### Table of band gaps for crystals of space group P-4m2 that contain selenium

Band gaps were calculated for 7 crystals of space group P-4m2 that contain selenium with r2SCAN+rVV10 in VASP 6.6.1 and are collected below. Relaxation was done separately, with PBEsol. Mean atomic mass: taken from the formula, not computed.

```
crystal   mean atomic mass (u)  band gap (eV)
Li2CoSe2                 46.15          0.197
Cd2TeSe                 107.85          0.930
Zn2TeSe                  84.33          1.480
LiGaSe2                  58.65          1.761
ZrTiSe4                  75.83          0.234
Li2VSe2                  44.55          0.000
Li2CrSe2                 44.76          0.000
```

Crystals with a larger band gap mostly have a higher mean atomic mass as well. Counterexample: band gap of LiGaSe2 is larger than that of Cd2TeSe (1.761 eV, 0.930 eV), yet the mean atomic mass of LiGaSe2 is lower (58.65 u, 107.85 u).